# Calculated volume per atom, density and formation energy of crystals of space group Cm

The table holds volume per atom, density and formation energy for 10 crystals of space group Cm. The values come from PBE calculations run in GPAW 26.7.0. Mean atomic mass comes from the formula alone, not from the calculations.

```
crystal        volume per atom (Å³)  density (g/cm³)  mean atomic mass (u)  formation energy (eV/atom)
In6TeC3S2                     22.90             5.54                 76.39                        0.31
Ge7SnPb4                      30.81             6.54                121.33                        0.23
Bi3Sb                         35.56             8.74                187.17                        0.01
Li2In3Ag3                     19.20             7.37                 85.24                       −0.19
ZrTa2Co8Ir                    12.69            12.18                 93.07                       −0.26
GaIn5As6                      28.45             5.32                 91.11                       −0.26
Al2Ga2InSbAs4                 26.01             4.66                 72.97                       −0.32
SnPb3TeSe3                    31.32             7.32                138.10                       −0.47
Sr2Sn2As3Cl3                  29.28             4.22                 74.38                       −1.05
Zr2HfGeO8                     13.59             5.72                 46.80                       −2.94
```

- The tendency is clear but not strict: a higher mean atomic mass usually means a higher density.
- Compare Ge7SnPb4 with Li2In3Ag3: mean atomic mass 121.33 u against 85.24 u, density 6.54 g/cm³ against 7.37 g/cm³. The mean atomic mass of Ge7SnPb4 is higher, yet its density is lower.
- Ge7SnPb4 is less dense than Li2In3Ag3 although its atoms are heavier. The reason is that they take up more room: 30.81 Å³ against 19.20 Å³ per atom.
- One more exception: for GaIn5As6 the mean atomic mass is higher than for Zr2HfGeO8, 91.11 u compared with 46.80 u, but the density is lower, 5.32 g/cm³ compared with 5.72 g/cm³.
- More room per atom (28.45 Å³ for GaIn5As6, 13.59 Å³ for Zr2HfGeO8) makes GaIn5As6 the less dense of the two, even though its atoms are heavier.
- Of all entries, ZrTa2Co8Ir has the highest density, at 12.18 g/cm³, and Sr2Sn2As3Cl3 the lowest, at 4.22 g/cm³.

Densities from PBE are usually slightly too low, because its volumes are slightly larger than measured.